Calculations with PBE in VASP give the density, effective electron mass and band gap of the 9 crystals that contain tin collected in the table.

| crystal | structure | density (g/cm³) | electron mass (mₑ) | band gap (eV) |
|---|---|---|---|---|
| Ge2SnN4 | Pm | 5.426 | 0.178 | 0.858 |
| Ge3SnTe2Se2 | Pm | 5.719 | 0.254 | 0.323 |
| CaGeSn2O6 | P4/mmm | 5.530 | 0.256 | 1.545 |
| Si7Sn | I-42m | 2.971 | 0.268 | 0.469 |
| AgSn2SbO6 | R3 | 6.292 | 0.403 | 1.594 |
| Zr3Sn3N8 | R-3m | 6.394 | 0.430 | 1.757 |
| La2HgSnO6 | R-3 | 7.418 | 0.492 | 1.506 |
| ZrHfGeSnO8 | I-4 | 7.283 | 0.526 | 3.281 |
| SnPb3F10 | Pmmm | 7.587 | 1.353 | 2.285 |

- On the whole, the effective electron mass is larger where the density is higher, though the tendency is not without exceptions.
- An exception is Ge3SnTe2Se2: its density is higher than that of Si7Sn (5.719 g/cm³ against 2.971 g/cm³), yet its effective electron mass is smaller (0.254 mₑ against 0.268 mₑ).
- The effective electron mass ranges from 0.178 mₑ for Ge2SnN4 to 1.353 mₑ for SnPb3F10.